## Calculated mean nearest-neighbour distance and Poisson's ratio of crystals that contain nickel

Here we list 11 crystals that contain nickel together with their mean nearest-neighbour distance and Poisson's ratio. The values are results of MACE-MPA-0 calculations that we run in MACE 0.3.16.

```
crystal     structure  mean nearest-neighbour distance (Å)  Poisson's ratio
CoNi6IrSi8         Pm                                 2.29           0.3075
Fe3Co2Ni7        P2/m                                 2.49           0.2878
Ni3Pd            Pmmm                                 2.50           0.3199
FeNi6Pt          Pmm2                                 2.51           0.3255
Fe3Ni8Pt         Pmmm                                 2.51           0.2943
NbNi4            I4/m                                 2.52           0.3215
CoNiCu3Pt        P3m1                                 2.53           0.3301
MnZn4Ni3       P4/mmm                                 2.54           0.3135
ZnNiSe2          R-3m                                 2.55           0.3320
CoNiPd2            Cm                                 2.56           0.3276
Ni2AuSn       Heusler                                 2.68           0.4138
```

The table shows a tendency for mean nearest-neighbour distance and Poisson's ratio to rise together. One departure is seen for MnZn4Ni3, whose mean nearest-neighbour distance of 2.54 Å is larger than the 2.51 Å of FeNi6Pt, while its Poisson's ratio of 0.3135 is lower than the 0.3255 of FeNi6Pt. Ni2AuSn shows the highest Poisson's ratio in the table, at 0.4138, while Fe3Co2Ni7 has the lowest, at 0.2878.